## Density of states near the Fermi level and change in volume per atom of point defects in crystals that contain niobium from calculation

Below are 17 point defects in crystals that contain niobium. Their density of states near the Fermi level and change in volume per atom come from PBE calculations carried out in the unnamed code.

| crystal | crystal structure | defect | DOS within 0.4 eV of the Fermi level (states/eV per atom) | change in volume (%) |
|---|---|---|---|---|
| ZrNbN2 | P-6m2 | S-doped, cell of 36 atoms | 0.4 | 2.7 |
| NbMo3C2N2 | P3m1 | P-doped, cell of 32 atoms | 0.3 | 2.7 |
| TaNbP2 | Imm2 | 25% As | 0.2 | 2.6 |
| Ta2NbN3 | P-6 | 8.33% Bi | 0.1 | 1.8 |
| TiNbSiGe | Cm | Ta-doped, cell of 32 atoms | 0.5 | 1.1 |
| Ti5Nb | P6/mmm | Zr-doped, cell of 36 atoms | 1.3 | 1.1 |
| ScTaNb2Re2 | Imm2 | 8.33% Zr | 0.6 | 0.6 |
| NbMoN2 | Pmm2 | Hf-doped, cell of 32 atoms | 0.4 | 0.5 |
| Ti3NbSi2Ge2 | Pm | Ga-doped, cell of 32 atoms | 0.6 | 0.3 |
| NbSiC2 | P3m1 | Ta-doped, cell of 32 atoms | 0.3 | 0.0 |
| Hf2Nb3WN6 | P3m1 | 8.33% Ta | 0.3 | 0.0 |
| Nb6AlSiC4 | P-6m2 | Zn-doped, cell of 48 atoms | 0.4 | 0.0 |
| NbN | WC type | 3.7% C, −0.5% biaxial strain in the (0001) plane | 0.2 | 0.0 |
| ZrHfNbN3 | Imm2 | 11.1% Ta | 0.3 | 0.0 |
| TaNbAsP | Imm2 | Si-doped, cell of 36 atoms | 0.3 | -0.2 |
| ScNb3Re2 | Imm2 | Mg-doped, cell of 36 atoms | 0.6 | -0.3 |
| Nb2CN | R-3m | 12.5% Ti | 0.3 | -1.4 |

Knowing the density of states near the Fermi level of a crystal in this table says little about its change in volume per atom.